Volume per atom and formation energy of crystals that contain zirconium

Below you'll find volume per atom and formation energy for 18 crystals that contain zirconium. These are calculated values. I used CP2K with LDA. The mean atomic mass follows from the formula alone. The calculations don't give it.

```
crystal	volume per atom (Å³)	formation energy (eV/atom)	mean atomic mass (u)
ZrSi3Ge2N8 (Pm)	11.8	-1.10	31
ZrSi5Ge2C4 (R3)	13.5	0.06	35
ZrTiAl6 (P4/nmm)	15.7	-0.49	38
ZrTiN2 (Cm)	10.4	-2.20	42
Zr2CN (Pm)	12.0	-1.48	52
ZrMoS4 (P-6m2)	18.7	-1.26	53
Zr2CO (Fd-3m)	12.0	-2.05	53
Zr2CO (Imma)	12.0	-2.01	53
ZrTiSn2S8 (P2)	20.6	-1.00	53
ZrCo6Si3Ge3 (P-6m2)	11.9	-0.51	57
ZrAl (Cmcm)	18.7	-0.49	59
ZrS (P4/nmm)	16.9	-1.79	62
ZrSiGe (F222)	16.6	-0.61	64
Zr2SeC (P6_3/mmc)	15.6	-1.36	68
Zr5GaSn3 (P6_3/mcm)	20.3	-0.75	98
ZrAg (P4/nmm)	18.9	-0.18	100
Zr2TlC (P6_3/mmc)	17.6	-0.76	100
ZrTe5 (Cmcm)	32.3	-0.50	122
```

ZrTe5 has the largest volume per atom, at 32.3 Å³. ZrTiN2 has the smallest, at 10.4 Å³. If you sort by mean atomic mass, the volume per atom mostly rises along with it. A higher mean atomic mass tends to mean a larger volume per atom. ZrTiSn2S8 and Zr2SeC are a counterexample. With 68 u against 53 u, Zr2SeC has the higher mean atomic mass. But its volume per atom is smaller: 15.6 Å³, against 20.6 Å³ for ZrTiSn2S8. Another case is ZrCo6Si3Ge3 against ZrTiAl6. With 57 u against 38 u, ZrCo6Si3Ge3 has the higher mean atomic mass. Even so, its volume per atom is smaller: 11.9 Å³ for ZrCo6Si3Ge3 and 15.7 Å³ for ZrTiAl6.